Using PBEsol in CP2K 2026.2, we calculated the densities of states near the Fermi level of 10 crystals that contain hafnium, and the results are collected in the table below. Before any of these values were calculated, the structures were relaxed using r2SCAN. Mean atomic masses come straight from the formulae rather than from the calculations.

```json
[
  {"crystal": "HfV2Si6", "structure": "C222", "mean atomic mass (u)": 49.9, "DOS within 0.2 eV of the Fermi level (states/eV per atom)": 0.304},
  {"crystal": "HfTi2NbN4", "structure": "P4/mmm", "mean atomic mass (u)": 52.9, "DOS within 0.2 eV of the Fermi level (states/eV per atom)": 0.384},
  {"crystal": "HfIn2CdO6", "structure": "P-6m2", "mean atomic mass (u)": 61.7, "DOS within 0.2 eV of the Fermi level (states/eV per atom)": 0.103},
  {"crystal": "HfAl3", "structure": "I4/mmm", "mean atomic mass (u)": 64.9, "DOS within 0.2 eV of the Fermi level (states/eV per atom)": 0.284},
  {"crystal": "HfCo2Si2", "structure": "I4/mmm", "mean atomic mass (u)": 70.5, "DOS within 0.2 eV of the Fermi level (states/eV per atom)": 0.512},
  {"crystal": "ZrHfSi2", "structure": "P4/mmm", "mean atomic mass (u)": 81.5, "DOS within 0.2 eV of the Fermi level (states/eV per atom)": 0.247},
  {"crystal": "HfTiSiGe", "structure": "P2_1/m", "mean atomic mass (u)": 81.8, "DOS within 0.2 eV of the Fermi level (states/eV per atom)": 0.390},
  {"crystal": "Hf2Al3Ir", "structure": "R-3m", "mean atomic mass (u)": 105.0, "DOS within 0.2 eV of the Fermi level (states/eV per atom)": 0.611},
  {"crystal": "Hf4Al3", "structure": "P6/mmm", "mean atomic mass (u)": 113.6, "DOS within 0.2 eV of the Fermi level (states/eV per atom)": 0.409},
  {"crystal": "Hf3Bi", "structure": "P6_3/mmc", "mean atomic mass (u)": 186.1, "DOS within 0.2 eV of the Fermi level (states/eV per atom)": 1.184}
]
```

Where the mean atomic mass is higher, the density of states near the Fermi level is usually higher as well. One pair that breaks the pattern is ZrHfSi2 and HfTi2NbN4. Although ZrHfSi2 has a higher mean atomic mass (81.5 u, compared with 52.9 u for HfTi2NbN4), its density of states near the Fermi level is lower (0.247 states/eV per atom, compared with 0.384 states/eV per atom). HfIn2CdO6 and HfV2Si6 break the pattern too: HfIn2CdO6 has the higher mean atomic mass (61.7 u against 49.9 u), yet its density of states near the Fermi level, at 0.103 states/eV per atom, is lower than that of HfV2Si6 (0.304 states/eV per atom). For density of states near the Fermi level, Hf3Bi sits at the upper end of the table with 1.184 states/eV per atom and HfIn2CdO6 at the lower end with 0.103 states/eV per atom.